Crystals of space group P-4m2 that contain oxygen: lattice parameter a, minimum direct gap, formation energy and density

This table gives calculated values of the lattice parameter a, minimum direct gap, formation energy and density for 7 crystals of space group P-4m2 that contain oxygen. All calculations were carried out with PW91 in VASP. Calculations with PW91 normally overestimate the volume slightly, and therefore underestimate the density slightly.

\begin{tabular}{lrrrr}
\hline
crystal & a (Å) & minimum direct gap (eV) & formation energy (eV/atom) & density (g/cm³) \\
\hline
TaAlO4 & 3.4133 & 2.97 & -2.82 & 7.461 \\
ScTaO4 & 3.5189 & 2.87 & -3.14 & 7.426 \\
ZrHfO4 & 3.6050 & 4.32 & -3.57 & 8.127 \\
ZrTiO4 & 3.5160 & 2.35 & -3.21 & 5.187 \\
ZrGeO4 & 3.4734 & 0.93 & -2.37 & 5.729 \\
YTaO4 & 3.5919 & 2.78 & -3.15 & 7.923 \\
LaTaO4 & 3.6422 & 2.63 & -3.01 & 8.322 \\
\hline
\end{tabular}

At the top of the range for lattice parameter a is LaTaO4, with 3.6422 Å. At the bottom is TaAlO4, with 3.4133 Å. On the whole, the density is higher where the lattice parameter a is larger. ZrTiO4 and TaAlO4 go against this tendency. The lattice parameter a is larger for ZrTiO4 (3.5160 Å) than for TaAlO4 (3.4133 Å), whereas the density of ZrTiO4, 5.187 g/cm³, is lower than that of TaAlO4, 7.461 g/cm³. The lattice parameter a increases steadily along the series ScTaO4 3.5189 Å, YTaO4 3.5919 Å, LaTaO4 3.6422 Å, in which a single element is replaced by the next one down its group. ScTaO4 and ZrTiO4 have nearly the same lattice parameter a (3.5189 Å and 3.5160 Å), but clearly different values of density: 7.426 g/cm³ and 5.187 g/cm³.